A table of density of states near the Fermi level, distance to the site's neighbours and change in volume per atom for point defects in crystals that contain carbon

For this exercise we take 8 point defects in crystals that contain carbon and tabulate their density of states near the Fermi level, distance to the site's neighbours and change in volume per atom, values that were calculated with r2SCAN using the unnamed code.

```json
[
  {"crystal": "Y8C3N", "crystal structure": "R-3m", "defect": "3.12% Hf", "DOS within 0.4 eV of the Fermi level (states/eV per atom)": 0.70, "mean distance to neighbours (Å)": 2.2085, "change in volume (%)": -1.0},
  {"crystal": "Ta4AlC3", "crystal structure": "P6_3/mmc", "defect": "4.17% Ti", "DOS within 0.4 eV of the Fermi level (states/eV per atom)": 0.29, "mean distance to neighbours (Å)": 2.2048, "change in volume (%)": -0.5},
  {"crystal": "Si3Ge4Sn2C", "crystal structure": "Imm2", "defect": "25% Bi", "DOS within 0.4 eV of the Fermi level (states/eV per atom)": 0.14, "mean distance to neighbours (Å)": 2.6914, "change in volume (%)": 8.3},
  {"crystal": "ScTaC2", "crystal structure": "R-3m", "defect": "S-doped, cell of 28 atoms", "DOS within 0.4 eV of the Fermi level (states/eV per atom)": 0.14, "mean distance to neighbours (Å)": 2.4526, "change in volume (%)": 3.2},
  {"crystal": "TaC", "crystal structure": "rock salt", "defect": "O-doped, cell of 32 atoms", "DOS within 0.4 eV of the Fermi level (states/eV per atom)": 0.28, "mean distance to neighbours (Å)": 2.3893, "change in volume (%)": 0.4},
  {"crystal": "HfNbCN", "crystal structure": "R3m", "defect": "7.69% Zr", "DOS within 0.4 eV of the Fermi level (states/eV per atom)": 0.31, "mean distance to neighbours (Å)": 2.2872, "change in volume (%)": 0.1},
  {"crystal": "Si7C", "crystal structure": "C2/m", "defect": "N-doped, cell of 32 atoms", "DOS within 0.4 eV of the Fermi level (states/eV per atom)": 0.11, "mean distance to neighbours (Å)": 2.1365, "change in volume (%)": 0.8},
  {"crystal": "LaBC", "crystal structure": "I4mm", "defect": "Ba-doped, cell of 24 atoms", "DOS within 0.4 eV of the Fermi level (states/eV per atom)": 0.37, "mean distance to neighbours (Å)": 3.0696, "change in volume (%)": 2.3}
]
```

The distance to the site's neighbours and the change in volume per atom tend to rise together: where the distance to the site's neighbours is larger, the change in volume per atom is usually larger too. Y8C3N with 3.12% Hf and N-doped Si7C go against this tendency. Y8C3N with 3.12% Hf has the larger distance to the site's neighbours (2.2085 Å against 2.1365 Å), yet its change in volume per atom is smaller: -1.0 % against 0.8 %. Of all the crystals in the table, Ba-doped LaBC has the largest distance to the site's neighbours, 3.0696 Å, and N-doped Si7C the smallest, 2.1365 Å.